**Calculated values of shear modulus, Debye temperature, formation energy and mean nearest-neighbour distance for crystals that contain aluminium**

Calculated shear modulus, Debye temperature, formation energy and mean nearest-neighbour distance of 11 crystals that contain aluminium are collected in the table. All values were obtained with PET-OMAD-S in UPET.

| crystal | structure | shear modulus (GPa) | elastic Debye temperature (K) | formation energy (eV/atom) | mean nearest-neighbour distance (Å) |
|---|---|---|---|---|---|
| AlGa4InN6 | P3 | 91.3 | 572 | -0.6487 | 1.9386 |
| AlInAg2Te4 | I-4 | 16.0 | 177 | -0.2453 | 2.6878 |
| HfNbAl6 | Cmmm | 86.1 | 512 | -0.3935 | 2.7305 |
| Al3Rh2Ir | Cmmm | 104.9 | 454 | -1.0424 | 2.5699 |
| Al2GaAsP2 | I-4m2 | 40.6 | 413 | -0.4595 | 2.3839 |
| Al4CuIr | Pmmn | 37.7 | 326 | -0.3929 | 2.5036 |
| Al3GaInSb5 | Cm | 25.8 | 246 | -0.1047 | 2.6709 |
| YAl2GaN4 | C2/m | 122.0 | 719 | -1.0689 | 2.0514 |
| AlCuTe2 | R-3m | 29.7 | 253 | -0.1434 | 2.7747 |
| Al5Sb4As | Cm | 29.9 | 293 | -0.1694 | 2.6003 |
| AlGaCu2Te4 | I-4 | 21.9 | 219 | -0.2503 | 2.5752 |

Crystals with a higher shear modulus tend to have a higher Debye temperature as well. Al3Rh2Ir departs from this trend. Its shear modulus is higher than that of AlGa4InN6 (104.9 GPa against 91.3 GPa), yet its Debye temperature is lower (454 K against 572 K). For the 3 crystals that contain tellurium, the mean Debye temperature is 216 K. The remaining crystals average 442 K.